### Crystals of three elements: refractive index and band gap

For this report I calculated the refractive index and band gap of 8 crystals of three elements, using PBE+D4 in VASP, and the results are gathered in the table below. Before these calculations, the structures were relaxed using a different method, PBE. It should be said that the mean atomic mass is taken from the formula and is not an output of the calculations.

```
crystal  structure  mean atomic mass (u)  long-wavelength refractive index  band gap (eV)
SrClF       P4/nmm                 47.36                              1.69            5.9
H4NF        P6_3mc                  6.17                              1.34            5.9
BaClF       P4/nmm                 63.93                              1.71            5.4
AsH4F       P6_3mc                 16.33                              1.27            4.9
Be4SeS3      P-43m                 26.40                              2.34            2.7
Be4Se3S      P-43m                 38.13                              2.42            2.6
Be2SeS       P-4m2                 32.26                              2.38            2.5
CaMgH4      P2_1/m                 11.40                              2.13            2.4
```

Be4Se3S comes out with the highest refractive index in the table, 2.42, whilst AsH4F has the lowest refractive index, 1.27. There is a general tendency for the refractive index to be lower where the band gap is larger.

One exception concerns SrClF and AsH4F. The band gap is larger for SrClF (5.9 eV) than for AsH4F (4.9 eV), while the refractive index of SrClF, at 1.69, is higher than that of AsH4F, at 1.27. For the 4 crystals that contain fluorine, the average refractive index comes to 1.50, against 2.32 for the remaining crystals. Band gaps calculated with PBE+D4 are usually smaller than measured ones.